We calculated the surface energy and work function of 17 films that contain tantalum with r2SCAN, using the unnamed plane-wave code. The results are given in the table.

```
crystal          crystal structure    film  surface energy (J/m²)  work function (eV)
TaMo(100)                     Cmmm   9.7 Å                    3.5                3.83
TiTaC2(110)                 P4/mmm  13.3 Å                    1.7                3.75
TaC(110)               zinc blende   5.1 Å                    2.4                3.97
Sc2Ta2GaAs(110)               F222   9.1 Å                    1.8                3.70
Ta2WCN2(010)                  Amm2   4.4 Å                    3.6                4.12
Ta4N5(001)                    I4/m   6.4 Å                    1.6                2.70
HfTaNbC3(100)                 Imm2   9.5 Å                    3.5                3.72
Ta6Al7(10-11)                 R-3m   4.4 Å                    2.2                4.15
Ta6V7(10-11)                  R-3m   4.3 Å                    3.0                4.13
TaV2MoC4(010)                 C2/m   7.5 Å                    3.1                4.31
TiTaCN(11-20)                  R3m   7.7 Å                    3.2                3.52
TiTaNbC3(11-20)               P3m1   7.7 Å                    3.5                3.83
TaNb4Mo5(110)               P4/mmm   4.5 Å                    2.8                4.44
TiTaAlC(11-20)               P-3m1   4.6 Å                    2.7                3.82
TaNbVWO8(100)                 Imm2  10.0 Å                    1.3                3.97
Mg2TaPt3(101)               P4/mmm  11.1 Å                    1.9                4.22
TaNbRu2(110)                P4/mmm   6.5 Å                    2.6                4.64
```

No clear relation between the work function and the surface energy is apparent in these data. With almost equal work functions (3.70 eV and 3.72 eV), Sc2Ta2GaAs(110) and HfTaNbC3(100) still differ in surface energy: 1.8 J/m² against 3.5 J/m². The surface energy ranges from 1.3 J/m² for TaNbVWO8(100) to 3.6 J/m² for Ta2WCN2(010).